Maximum shift of a host atom and outward shift of the neighbours of arsenic vacancies in crystals that contain arsenic

The table lists maximum shift of a host atom and outward shift of the neighbours for 14 arsenic vacancies in crystals that contain arsenic, calculated with PBEsol in Quantum ESPRESSO.

| crystal | crystal structure | defect | max. shift of a host atom (Å) | mean outward shift of neighbours (Å) |
|---|---|---|---|---|
| TiCoAs | half-Heusler | As vacancy, cell of 23 atoms | 0.04 | 0.045 |
| ScAs | rock salt | As vacancy, cell of 31 atoms | 0.06 | 0.057 |
| TaNbAs2 | Imm2 | As vacancy (next to 2 Nb and 4 Ta), −2.4% biaxial strain in the (001) plane, cell of 35 atoms | 0.06 | -0.034 |
| Sr2AsF | P4/mmm | As vacancy, −3% biaxial strain in the (001) plane, cell of 31 atoms | 0.07 | 0.070 |
| BaRh2As2 | I4/mmm | As vacancy, cell of 24 atoms | 0.08 | -0.017 |
| Al3BAs4 | R3m | As vacancy (site 4 of 4), cell of 31 atoms | 0.27 | -0.225 |
| Al3SbAsP | P3m1 | As vacancy, cell of 23 atoms | 0.52 | -0.288 |
| Al2In2As3P | R3m | As vacancy (next to 4 In), cell of 31 atoms | 0.59 | -0.270 |
| Al3InAs3P | Amm2 | As vacancy (next to 3 Al and 1 In), cell of 31 atoms | 0.83 | -0.228 |
| BAsO4 | I-4 | As vacancy, cell of 29 atoms | 0.94 | -0.419 |
| Al3SbAs2 | P3m1 | As vacancy (site 1 of 2), cell of 23 atoms | 1.06 | -0.373 |
| Al4SbAs3 | P3m1 | As vacancy (site 3 of 3), cell of 31 atoms | 1.08 | -0.369 |
| In5Sb2As3 | R3m | As vacancy (site 3 of 3), cell of 29 atoms | 1.15 | -0.385 |
| AlB5As6 | Pm | As vacancy (site 4 of 6), cell of 23 atoms | 2.21 | -0.558 |

The As vacancy in Sr2AsF has the largest outward shift of the neighbours in the table (0.070 Å), the As vacancy in AlB5As6 the smallest (-0.558 Å). In most cases, the larger the outward shift of the neighbours, the smaller the maximum shift of a host atom. The tendency does not hold for the As vacancy in Sr2AsF and the As vacancy in TiCoAs. Although the outward shift of the neighbours of the As vacancy in Sr2AsF (0.070 Å) is larger than that of the As vacancy in TiCoAs (0.045 Å), its maximum shift of a host atom (0.07 Å) is larger than that of the As vacancy in TiCoAs (0.04 Å). Crystals that contain boron (3 of them) average -0.401 Å in outward shift of the neighbours. The remaining crystals average -0.163 Å.